This entry collects change in volume per atom, distance to the site's neighbours and maximum atomic spin moment of 15 point defects in crystals that contain oxygen, each obtained with PBE in VASP.

| crystal | crystal structure | defect | change in volume (%) | mean distance to neighbours (Å) | max. spin moment of an atom (μB) |
|---|---|---|---|---|---|
| NiCO3 | R-3c | 16.7% N | -3.0 | 1.31 | 1.29 |
| Sr2FeRuO6 | Fm-3m | 16.7% N | -2.0 | 1.78 | 2.52 |
| Ti3VO8 | Pm | N-doped, cell of 24 atoms | -0.9 | 1.80 | 0.80 |
| Li2HfMoO6 | R3 | V-doped, cell of 40 atoms | -0.6 | 1.92 | 0.18 |
| YAl2BiO6 | R32 | Ti-doped, cell of 40 atoms | -0.6 | 2.05 | 0.91 |
| NaLiNb2O6 | R3 | 25% Ti | -0.5 | 1.87 | 0.15 |
| ScFeO3 | R32 | Hf-doped, cell of 40 atoms | -0.5 | 2.10 | 3.97 |
| Sr2FeO3F | P4/nmm | 8.33% N | -0.4 | 1.74 | 3.59 |
| V2Mn2O7 | C2/m | 25% Ti | -0.1 | 1.86 | 4.30 |
| MgZn3O4 | Pm-3m | Cu-doped, cell of 32 atoms | 0.1 | 2.16 | 0.56 |
| ZrHfGe2O8 | I-4 | Ga-doped, cell of 24 atoms | 0.9 | 1.88 | 0.10 |
| ZrSiO4 | I4_1/a | 25% In | 1.7 | 2.29 | 0.08 |
| LaLuY2O6 | P3m1 | Sr-doped, cell of 30 atoms | 2.1 | 2.45 | 0.13 |
| ZrTi3O8 | C222 | As-doped, cell of 36 atoms | 5.8 | 2.54 | 0.33 |
| Li2NbCo3O8 | R-3m | Cd-doped, cell of 28 atoms | 6.6 | 2.27 | 0.26 |

The change in volume per atom ranges from -3.0 % for NiCO3 with 16.7% N to 6.6 % for Cd-doped Li2NbCo3O8. In general, the distance to the site's neighbours is larger where the change in volume per atom is larger. V2Mn2O7 with 25% Ti and Ti-doped YAl2BiO6 go against this tendency: V2Mn2O7 with 25% Ti has the larger change in volume per atom (-0.1 % against -0.6 %), yet its distance to the site's neighbours is smaller (1.86 Å against 2.05 Å).